HSEsol calculations in VASP 6.6.1 supplied the band gaps of the 15 crystals of space group P4/mmm that contain nitrogen in the following table. No relaxation was performed at this stage. The structures had already been relaxed with PBEsol. Unlike the other quantities, the mean atomic mass requires no calculation beyond the formula.

```json
[
  {"crystal": "ZrHfN2", "mean atomic mass (u)": 74, "band gap (eV)": 0.00},
  {"crystal": "LaInN2", "mean atomic mass (u)": 70, "band gap (eV)": 0.00},
  {"crystal": "HfVN2", "mean atomic mass (u)": 64, "band gap (eV)": 0.00},
  {"crystal": "LaYN2", "mean atomic mass (u)": 64, "band gap (eV)": 0.31},
  {"crystal": "RuMoN2", "mean atomic mass (u)": 56, "band gap (eV)": 0.00},
  {"crystal": "ScInN2", "mean atomic mass (u)": 47, "band gap (eV)": 1.62},
  {"crystal": "ZrVN2", "mean atomic mass (u)": 43, "band gap (eV)": 0.00},
  {"crystal": "InAlN2", "mean atomic mass (u)": 42, "band gap (eV)": 2.42},
  {"crystal": "ZrTiN2", "mean atomic mass (u)": 42, "band gap (eV)": 0.00},
  {"crystal": "Cu4BN2Cl", "mean atomic mass (u)": 41, "band gap (eV)": 0.38},
  {"crystal": "YAlN2", "mean atomic mass (u)": 36, "band gap (eV)": 1.57},
  {"crystal": "GaAlN2", "mean atomic mass (u)": 31, "band gap (eV)": 2.40},
  {"crystal": "ScAlN2", "mean atomic mass (u)": 25, "band gap (eV)": 1.73},
  {"crystal": "Na4BN2Cl", "mean atomic mass (u)": 21, "band gap (eV)": 2.05},
  {"crystal": "Li4BN2Cl", "mean atomic mass (u)": 13, "band gap (eV)": 3.44}
]
```

Averaged over the 3 crystals that contain zirconium, the band gap is 0.00 eV, against 1.33 eV for the others. Sorting the table by mean atomic mass shows the band gap decreasing for the most part. A departure from this is found for LaYN2 and ZrVN2. Although the mean atomic mass of LaYN2 is higher (64 u versus 43 u), its band gap is larger (0.31 eV versus 0.00 eV).